## Crystals that contain silicon compared by effective electron mass and band gap

Calculated values only: effective electron mass and band gap of 6 crystals that contain silicon, obtained with Quantum ESPRESSO at the PBEsol level. Mean atomic masses come from the formulas, not from the calculations.

| crystal | structure | electron mass (mₑ) | mean atomic mass (u) | band gap (eV) |
|---|---|---|---|---|
| MnSiN2 | Pna2_1 | 3.4 | 27.8 | 1.36 |
| Ti3Si3N8 | P-6 | 1.2 | 24.3 | 1.93 |
| Zr3Si3N8 | Pm | 0.9 | 33.6 | 1.89 |
| SiSnS4 | C2 | 0.6 | 45.8 | 1.60 |
| ZrHfSi2O8 | Immm | 0.6 | 37.8 | 1.61 |
| SiO2 | P4_32_12 | 0.5 | 20.0 | 5.59 |

- The band gap ranges from 1.36 eV for MnSiN2 to 5.59 eV for SiO2.
- A higher mean atomic mass tends to come with a smaller band gap in this set.
- Compare ZrHfSi2O8 with MnSiN2. The mean atomic mass of ZrHfSi2O8 is 37.8 u, that of MnSiN2 27.8 u, and yet the band gap of ZrHfSi2O8 (1.61 eV) is larger than that of MnSiN2 (1.36 eV).